# Calculated band gap and bulk modulus of crystals of four elements

Each row of the table is one of 6 crystals of four elements. The columns give the band gap and bulk modulus from r2SCAN calculations. The unnamed code was used for all of them.

```
crystal     structure  band gap (eV)  bulk modulus (GPa)
CaSn3Se2S2     P4/mmm            0.0                55.8
ZnCd3SeS3        Amm2            1.6                61.4
Y2ScGaN4         R-3m            1.0               187.4
TaAlNiRu         P4mm            0.0               206.8
ZrHfSi2O8       I-4m2            5.3               231.9
Nb2WCN2          P3m1            0.0               347.2
```

Nb2WCN2 has the highest bulk modulus here, 347.2 GPa. CaSn3Se2S2 has the lowest, 55.8 GPa. Compare the bulk modulus with the band gap. No clear pattern connects the two in this table.